## Crystals of space group R3: calculated elastic constant C12, Young's modulus, elastic constant C33 and lattice parameter a

We have now completed Stillinger-Weber calculations in LAMMPS for 8 crystals of space group R3, and the table below gives the resulting elastic constant C12, Young's modulus, elastic constant C33 and lattice parameter a for each of them.

| crystal | C12 (GPa) | Young's modulus (GPa) | C33 (GPa) | a (Å) |
|---|---|---|---|---|
| Zn5CdSe4S2 | 57.6 | 89.5 | 126.59 | 6.9157 |
| Zn3TeS2 | 80.8 | 94.2 | 131.07 | 6.9711 |
| Zn6TeSe5 | 50.3 | 83.2 | 119.47 | 7.0472 |
| ZnCd5Se4S2 | 35.7 | 85.3 | 113.47 | 7.2394 |
| Hg3SeS2 | 49.0 | 59.6 | 98.13 | 7.2624 |
| Cd6TeSeS4 | 34.4 | 86.2 | 108.65 | 7.3190 |
| Cd6Se5S | 34.0 | 82.0 | 104.51 | 7.3659 |
| Hg6Se5S | 42.3 | 52.5 | 85.70 | 7.4033 |

The lattice parameter a ranges from 6.9157 Å for Zn5CdSe4S2 up to 7.4033 Å for Hg6Se5S. The table suggests that a higher elastic constant C33 goes, more often than not, with a smaller lattice parameter a. This tendency does not hold everywhere. Zn3TeS2 has a higher elastic constant C33 than Zn5CdSe4S2 (131.07 GPa against 126.59 GPa), yet its lattice parameter a of 6.9711 Å is larger than the 6.9157 Å of Zn5CdSe4S2. For the rest of the table the mean lattice parameter a is 7.3377 Å, whereas for the 4 crystals that contain zinc it is 7.0434 Å.